We calculated Debye temperature, longitudinal speed of sound and bulk modulus for 17 crystals that contain copper. The runs used PET-OMat-S in UPET. Results are in the table. The calculations do not give the mean atomic mass. The formula fixes it.

| crystal | structure | mean atomic mass (u) | elastic Debye temperature (K) | longitudinal speed of sound (km/s) | bulk modulus (GPa) |
|---|---|---|---|---|---|
| AlCuO2 | R-3m | 30.63 | 592.41 | 7.29 | 166 |
| CoCuRu2 | P-6m2 | 81.15 | 459.31 | 5.82 | 212 |
| NiCuRu2 | R-3m | 81.09 | 445.65 | 5.81 | 219 |
| CoCu | NiAs type | 61.24 | 408.68 | 5.39 | 170 |
| AlCo2Cu2 | I4/mmm | 54.39 | 391.13 | 5.44 | 159 |
| NiCu3 | Cu3Au type | 62.33 | 377.60 | 5.11 | 157 |
| AlCu | P4/mmm | 45.26 | 370.32 | 5.38 | 111 |
| TiAlInCu | P4mm | 63.30 | 369.30 | 5.14 | 101 |
| Ni2CuSn | Amm2 | 74.91 | 331.30 | 4.82 | 148 |
| CdCu2SiS4 | Aem2 | 49.48 | 290.01 | 4.66 | 59 |
| CuAg2Ru | P3m1 | 95.09 | 287.82 | 4.42 | 139 |
| TaCu5 | C2/m | 83.11 | 287.44 | 4.39 | 147 |
| Ta2AlCu | Pmmm | 113.11 | 286.50 | 4.47 | 163 |
| MnCuAuPt | Pmm2 | 127.63 | 264.77 | 3.96 | 151 |
| Ni2CuAu3Sn2 | Amm2 | 126.16 | 189.48 | 3.26 | 95 |
| CuAgHgGeSe4 | Aem2 | 95.06 | 182.32 | 3.38 | 49 |
| In4NiCu | I422 | 96.92 | 167.08 | 3.29 | 71 |

- The Debye temperature ranges from 167.08 K for In4NiCu to 592.41 K for AlCuO2.
- Sorting by Debye temperature roughly sorts by longitudinal speed of sound too. A higher Debye temperature mostly means a higher longitudinal speed of sound.
- The trend fails for CoCu and AlCo2Cu2. Of the two, CoCu has the higher Debye temperature, at 408.68 K against 391.13 K. Yet its longitudinal speed of sound of 5.39 km/s is lower than the 5.44 km/s of AlCo2Cu2.
- Grouped by whether they contain cobalt: mean Debye temperature is 419.71 K for the 3 that do and 317.29 K for those that do not.